Computed band gaps for crystals that contain magnesium

For 7 crystals that contain magnesium, we calculated the band gaps with r2SCAN+SOC, using VASP. The results are collected in the table below. Before the calculations reported here, each structure was relaxed with r2SCAN. We include the mean atomic mass for reference. It is obtained from the formula, not computed.

| crystal | structure | band gap (eV) | mean atomic mass (u) |
|---|---|---|---|
| MgTiPt2 | P4/mmm | 0.00 | 115.6 |
| MgVN2 | P6_3/mmc | 0.00 | 25.8 |
| Mg3Hg2Se5 | I-4m2 | 0.89 | 86.9 |
| MgTiN2 | P3m1 | 1.87 | 25.0 |
| MgTe | P4_2/mnm | 2.88 | 76.0 |
| MgO | P4_2/mnm | 4.15 | 20.2 |
| MgO | NiAs type | 5.37 | 20.2 |

Broadly, where the band gap is larger, the mean atomic mass is lower. The trend does not hold for Mg3Hg2Se5 and MgVN2. Although the band gap of Mg3Hg2Se5 is larger (0.89 eV versus 0.00 eV), its mean atomic mass (86.9 u) is higher than that of MgVN2 (25.8 u).